## Films that contain titanium: surface energy, work function and density of states near the Fermi level

For 17 films that contain titanium, the table gives the surface energy, work function and density of states near the Fermi level that the unnamed code yields at the r2SCAN level.

\begin{tabular}{lrrrrr}
\hline
crystal & crystal structure & film & surface energy (J/m²) & work function (eV) & DOS within 0.2 eV of the Fermi level (states/eV per atom) \\
\hline
TiMo3C2N2(11-20) & P-3m1 & 4.3 Å & 3.14 & 3.86 & 0.592 \\
TiH2(110) & fluorite & 4.7 Å & 1.67 & 3.25 & 0.516 \\
Ti3Sn(10-11) & P6\_3/mmc & 10.3 Å & 1.98 & 3.48 & 1.188 \\
TiNiGe2(100) & Pmn2\_1 & 3.9 Å & 1.10 & 4.59 & 0.466 \\
Ti2CN(010) & C2/m & 4.5 Å & 3.60 & 3.74 & 0.362 \\
TiCoMo(010) & Ima2 & 5.8 Å & 2.85 & 3.55 & 1.371 \\
HfTiSi4(110) & F222 & 8.5 Å & 2.20 & 4.10 & 0.544 \\
TiGa3(111) & Cu3Au type & 9.1 Å & 0.49 & 4.33 & 0.320 \\
HfTiCN(11-20) & R3m & 7.8 Å & 3.29 & 3.18 & 0.270 \\
Ti2MoGe2(101) & P4/mbm & 12.3 Å & 2.19 & 4.00 & 0.588 \\
Ti2O3(0001) & R-3c & 9.2 Å & 1.84 & 3.41 & 0.997 \\
TiNbC2(110) & P4/mmm & 6.6 Å & 1.58 & 3.64 & 0.258 \\
TiSi2(001) & Fddd & 12.7 Å & 2.02 & 3.56 & 0.530 \\
TiW7(010) & Cmmm & 8.9 Å & 3.36 & 4.83 & 0.845 \\
ZrTi2O(100) & Cmmm & 7.0 Å & 1.97 & 3.92 & 1.070 \\
TiAl3(100) & I4/mmm & 7.8 Å & 1.86 & 4.42 & 0.572 \\
TiMo6(110) & C2/m & 8.6 Å & 3.21 & 4.26 & 0.864 \\
\hline
\end{tabular}

In this table, the surface energy and the work function show no clear relation. The work function reaches its maximum for TiW7(010) (4.83 eV) and its minimum for HfTiCN(11-20) (3.18 eV).